Table 1 lists the elastic constant C44, maximum zone-centre phonon frequency without LO shift and elastic constant C12 of 9 crystals of three elements. I calculated all values with PET-OMat-S in UPET 0.3.1.

| crystal | C44 (GPa) | max. phonon at Γ, no LO shift (cm⁻¹) | C12 (GPa) |
|---|---|---|---|
| Fe3GeC2 (P6_3/mmc) | 16.71 | 603 | 156 |
| Ti4Ni3P8 (P-4m2) | 85.80 | 388 | 92 |
| TiTaMo2 (P4/mmm) | 7.65 | 268 | 148 |
| Sc5Ga2N7 (R-3m) | 111.62 | 644 | 114 |
| Co4RuSi10 (R-3m) | 70.58 | 367 | 112 |
| In4CoPd (P4/mmm) | 19.76 | 178 | 66 |
| GaInN2 (R-3m) | 89.57 | 530 | 166 |
| Co3NiRu (I4mm) | 125.74 | 238 | 215 |
| Na2PtO6 (R-3) | 20.42 | 774 | 49 |

In this table I find no clear relation between the maximum zone-centre phonon frequency without LO shift and the elastic constant C12. The 3 crystals that contain cobalt have a mean maximum zone-centre phonon frequency without LO shift of 261 cm⁻¹, compared with 534 cm⁻¹ for the remaining ones. I find the highest maximum zone-centre phonon frequency without LO shift for Na2PtO6 (774 cm⁻¹) and the lowest maximum zone-centre phonon frequency without LO shift for In4CoPd (178 cm⁻¹).